The table below lists the surface energy and mean nearest-neighbour distance of 8 films with (001) faces that contain platinum, all calculated with EAM in LAMMPS 22 Jul 2025.

```
crystal        crystal structure    film  surface energy (J/m²)  mean nearest-neighbour distance (Å)
AuPt3(001)                  C2/c   6.9 Å                   1.07                               2.7521
Au8Pt(001)                I4/mmm   8.1 Å                   1.10                               2.7530
Pt(001)                      fcc   7.8 Å                   1.65                               2.6784
Pd3Pt2(001)                 Immm  20.9 Å                   1.76                               2.7076
Pd2Pt3(001)                 C2/m   8.7 Å                   2.03                               2.7062
Co3Ni2Pt(001)           I4_1/amd   5.3 Å                   2.05                               2.5361
Pt2Mo(001)                  Immm   8.3 Å                   2.27                               2.6668
CoNiPt(001)                 P2/m  19.2 Å                   2.56                               2.5147
```

At the top stands CoNiPt(001), whose surface energy of 2.56 J/m² is the highest in the table. At the other end lies AuPt3(001), at 1.07 J/m². Where the surface energy is higher, the mean nearest-neighbour distance is usually smaller. One pair that goes against it is Au8Pt(001) and AuPt3(001). Although Au8Pt(001) has the higher surface energy, 1.10 J/m² compared with 1.07 J/m², its mean nearest-neighbour distance of 2.7530 Å is larger than the 2.7521 Å of AuPt3(001).